## Crystals that contain tantalum: calculated densities of states near the Fermi level

The densities of states near the Fermi level reported here for 9 crystals that contain tantalum are calculated values. I obtained them with rev-vdW-DF2, as implemented in VASP 6.6.1, and list them in the table. All calculations start from structures that I relaxed previously with PBE. The mean atomic mass column requires no calculation, as it is determined by the formula of each crystal.

| crystal | structure | DOS within 0.2 eV of the Fermi level (states/eV per atom) | mean atomic mass (u) |
|---|---|---|---|
| ScTaN2 | P6_3/mmc | 0.016 | 63 |
| TaAl3 | I4/mmm | 0.161 | 65 |
| ZrTaCN | P3m1 | 0.217 | 75 |
| TiTaNbC3 | Imm2 | 0.326 | 60 |
| TaNi3 | I4/mmm | 0.382 | 89 |
| HfTiTa2Si4 | Pmm2 | 0.463 | 88 |
| TaVRe2 | P2/m | 0.590 | 151 |
| Ta3Mn3Sb2 | Pmm2 | 0.672 | 119 |
| TaAg3 | Cu3Au type | 1.891 | 126 |

Crystals with a higher density of states near the Fermi level tend to have a higher mean atomic mass as well, although the trend is not strict. I find a departure from this tendency in TiTaNbC3 and TaAl3. The density of states near the Fermi level is 0.326 states/eV per atom for TiTaNbC3 and 0.161 states/eV per atom for TaAl3, so it is higher for TiTaNbC3, yet the mean atomic mass of TiTaNbC3, 60 u, is lower than the 65 u of TaAl3. I find the highest density of states near the Fermi level for TaAg3 (1.891 states/eV per atom) and the lowest density of states near the Fermi level for ScTaN2 (0.016 states/eV per atom).